**Table of maximum gap near the Fermi level, outward shift of the neighbours and maximum shift of a host atom for oxygen vacancies**

For each of the 13 oxygen vacancies below, the maximum gap near the Fermi level, outward shift of the neighbours and maximum shift of a host atom were calculated with PBE, using the unnamed code.

| crystal | crystal structure | defect | max. gap near the Fermi level (eV) | mean outward shift of neighbours (Å) | max. shift of a host atom (Å) |
|---|---|---|---|---|---|
| TiSn3O8 | C222 | O vacancy (site 2 of 3), cell of 35 atoms | 1.840 | −0.144 | 0.82 |
| TaInO4 | P2/c | O vacancy (next to 1 In and 2 Ta), cell of 23 atoms | 2.151 | −0.141 | 0.72 |
| AlCuO2 | P6_3/mmc | O vacancy, −2.4% biaxial strain in the (0001) plane, cell of 31 atoms | 1.679 | −0.102 | 0.37 |
| AlGa3O6 | R3 | O vacancy (site 1 of 2), cell of 39 atoms | 2.493 | −0.090 | 0.35 |
| Cs2O | R-3m | O vacancy, cell of 35 atoms | 0.379 | 0.265 | 0.30 |
| ScGaO3 | Cm | O vacancy (next to 1 Ga and 2 Sc), cell of 29 atoms | 1.790 | −0.175 | 0.26 |
| Mg3Zn5O8 | Cm | O vacancy (site 4 of 6), cell of 31 atoms | 1.781 | −0.172 | 0.20 |
| LaYNb2O8 | C2 | O vacancy (site 3 of 4), cell of 23 atoms | 2.719 | −0.081 | 0.19 |
| Mg2Zn3O5 | R3m | O vacancy (site 4 of 5), cell of 29 atoms | 1.075 | −0.117 | 0.17 |
| YAlO3 | R32 | O vacancy (next to 2 Al and 2 Y), cell of 39 atoms | 2.671 | −0.060 | 0.13 |
| GeO2 | P4_2/mnm | O vacancy, cell of 23 atoms | 1.125 | −0.035 | 0.10 |
| La2O3 | P-3m1 | O vacancy (6-fold site), cell of 29 atoms | 2.965 | 0.069 | 0.07 |
| MgO | wurtzite | O vacancy, cell of 47 atoms | 1.952 | 0.008 | 0.04 |

The maximum gap near the Fermi level shows no obvious dependence on the maximum shift of a host atom across the table. In terms of maximum gap near the Fermi level, the O vacancy in La2O3 comes top with 2.965 eV and the O vacancy in Cs2O bottom with 0.379 eV.